# Densities of states at the Fermi level in crystals that contain nitrogen

The following table contains calculated densities of states at the Fermi level for 8 crystals that contain nitrogen. The calculations used LDA as implemented in VASP 6.6.1. Before these calculations, the structures had been relaxed with PBEsol. The column of mean atomic mass depends only on the formula of each crystal, not on the calculations.

```
crystal           mean atomic mass (u)  DOS at the Fermi level (states/eV per atom)
HfN (NiAs type)                     96                                          0.3
ZrHfN (Cmmm)                        95                                          0.5
Zr3N (R-3c)                         72                                          0.8
ZrNbCN (P4/mmm)                     53                                          0.4
Fe3NiN (Pm-3m)                      48                                          1.4
AlGa3P2N2 (P3m1)                    41                                          0.1
Ti2N (I4_1/amd)                     37                                          0.4
TiN (rock salt)                     31                                          0.4
```

No clear relation between the density of states at the Fermi level and the mean atomic mass is apparent in the table. Of the crystals listed, Fe3NiN has the highest density of states at the Fermi level (1.4 states/eV per atom) and AlGa3P2N2 the lowest (0.1 states/eV per atom).